Ionisation energy and band gap across a set of films that contain oxygen

What follows is a table of 7 films that contain oxygen together with their ionisation energy and band gap. The values are not measured but calculated, using PBE as implemented in CP2K 2026.2. The geometries on which these values rest were obtained earlier by relaxation with PBEsol.

| crystal | crystal structure | film | ionisation energy (eV) | band gap (eV) |
|---|---|---|---|---|
| ZrHfO4(100) | I-4m2 | 4.0 Å | 7.55 | 4.590 |
| Si2N2O(110) | Cmc2_1 | 14.1 Å | 6.85 | 3.997 |
| ZrO2(100) | P4_2/nmc | 3.6 Å | 6.24 | 3.599 |
| AlGaO3(11-20) | R3c | 7.3 Å | 7.04 | 2.263 |
| Zn2SiO4(010) | Pbam | 9.4 Å | 5.71 | 2.070 |
| HfO2(010) | P2_1/c | 7.8 Å | 3.68 | 1.954 |
| HfSiO4(110) | F-43m | 5.8 Å | 5.27 | 0.856 |

A tendency can be seen between the two properties, in that a higher ionisation energy usually comes with a larger band gap. A departure from this tendency is seen for AlGaO3(11-20) and Si2N2O(110). Of the two, AlGaO3(11-20) has the higher ionisation energy, 7.04 eV compared with 6.85 eV, whereas its band gap, 2.263 eV, is smaller than the 3.997 eV of Si2N2O(110). The band gaps range from 0.856 eV for HfSiO4(110) up to 4.590 eV for ZrHfO4(100).